Density of states near the Fermi level and work function of films with (001) faces that contain silicon

For this exercise we take 8 films with (001) faces that contain silicon and tabulate their density of states near the Fermi level and work function, values that were calculated with LDA using VASP 6.6.1. The crystal structures used here had been relaxed beforehand with another method, PBEsol.

| crystal | crystal structure | film | DOS within 0.2 eV of the Fermi level (states/eV per atom) | work function (eV) |
|---|---|---|---|---|
| Pt2SiGe(001) | P2_1/c | 7.3 Å | 0.36 | 5.06 |
| NiSi(001) | P2_13 | 8.9 Å | 0.33 | 4.96 |
| Co2IrRuSi4(001) | – | 9 Å, Ir at the surface | 0.58 | 4.94 |
| Co2NiRuSi4(001) | – | 9 Å, Ni at the surface | 0.68 | 4.88 |
| Co2PdRuSi4(001) | – | 9 Å, Pd at the surface | 0.64 | 4.85 |
| TiSi2(001) | Cmcm | 8.9 Å | 0.35 | 4.71 |
| TiSi(001) | Pnma | 9.9 Å | 0.86 | 4.30 |
| CaSi(001) | Cmcm | 3.9 Å | 1.26 | 3.02 |

If we order the crystals by density of states near the Fermi level, the work function mostly decreases along the list, so a higher density of states near the Fermi level tends to come with a smaller work function. A case that runs against it is Co2IrRuSi4(001), whose density of states near the Fermi level of 0.58 states/eV per atom exceeds the 0.35 states/eV per atom of TiSi2(001), while its work function of 4.94 eV is larger than the value for TiSi2(001), 4.71 eV. Of all the crystals in the table, Pt2SiGe(001) has the largest work function, 5.06 eV, and CaSi(001) the smallest, 3.02 eV.